## Density of states near the Fermi level and Fermi velocity for a set of crystals that contain niobium

For 7 crystals that contain niobium, the density of states near the Fermi level and Fermi velocity were calculated with BLYP using SIESTA, and the results are collected in the table below. The calculations were performed on crystal structures that had first been relaxed with PBEsol. The mean atomic mass listed in the table is not a result of the calculations but follows directly from the chemical formula.

| crystal | DOS within 0.2 eV of the Fermi level (states/eV per atom) | mean atomic mass (u) | mean Fermi velocity (×10⁵ m/s) |
|---|---|---|---|
| TaNbW2 (C2/m) | 0.6 | 160 | 7.1 |
| TaNbMo2 (C2/m) | 0.6 | 116 | 7.0 |
| Nb2VRe (P2/m) | 0.7 | 106 | 5.3 |
| NbRh3 (Cu3Au type) | 0.6 | 100 | 5.3 |
| ZrNb2Re (P2/m) | 1.0 | 116 | 4.5 |
| TiNb2Re (P2/m) | 1.0 | 105 | 4.2 |
| NbAlCu2 (Heusler) | 0.7 | 62 | 2.9 |

Of the crystals in the table, TaNbW2 has the highest Fermi velocity (7.1 ×10⁵ m/s) and NbAlCu2 the lowest (2.9 ×10⁵ m/s). In most cases, a higher density of states near the Fermi level is accompanied by a lower Fermi velocity. Compared with NbAlCu2, ZrNb2Re has the higher density of states near the Fermi level (1.0 states/eV per atom against 0.7 states/eV per atom) and nevertheless the higher Fermi velocity (4.5 ×10⁵ m/s against 2.9 ×10⁵ m/s), contrary to the tendency.